Here we have 19 crystals of space group R3m, and for each of them the formation energy, elastic constant C33 and lattice parameter a as calculated with PBE+D3(BJ). The calculations were run in GPAW.

\begin{tabular}{lrrr}
\hline
crystal & formation energy (eV/atom) & C33 (GPa) & a (Å) \\
\hline
MgSiN2 & -0.896 & 368 & 3.075 \\
MoAsBr & -0.261 & 70 & 3.260 \\
MoSeS & -0.849 & 61 & 3.215 \\
WS2 & -0.964 & 60 & 3.156 \\
MoS2 & -1.019 & 58 & 3.152 \\
CeZrS2O2 & -2.540 & 52 & 3.778 \\
BiAsTe2Se & -0.162 & 51 & 4.120 \\
SbAsTeSe2 & -0.118 & 51 & 3.982 \\
BiSbTe3 & -0.171 & 50 & 4.322 \\
InSbSe3 & -0.395 & 42 & 4.004 \\
InSbTeSe2 & -0.297 & 40 & 4.114 \\
Mg2PI & -0.697 & 37 & 4.285 \\
GaInSe2 & -0.506 & 37 & 3.894 \\
Mg2PBr & -0.800 & 37 & 4.237 \\
Ga2TeSe & -0.417 & 35 & 3.939 \\
InTe & -0.274 & 34 & 4.306 \\
Mg2PCl & -0.870 & 34 & 4.218 \\
Mg2AsBr & -0.754 & 33 & 4.365 \\
NiICl & -0.523 & 31 & 3.712 \\
\hline
\end{tabular}

The lattice parameter a and the elastic constant C33 tend to run against each other. Where the lattice parameter a is larger, the elastic constant C33 is mostly lower. BiSbTe3 does not fit this tendency: its lattice parameter a is larger than that of NiICl (4.322 Å against 3.712 Å), yet its elastic constant C33 is higher (50 GPa against 31 GPa). Another case runs against the tendency. BiAsTe2Se has a larger lattice parameter a than GaInSe2, 4.120 Å compared with 3.894 Å, but its elastic constant C33 of 51 GPa is higher than the 37 GPa found for GaInSe2. The elastic constant C33 spans from 31 GPa for NiICl up to 368 GPa for MgSiN2.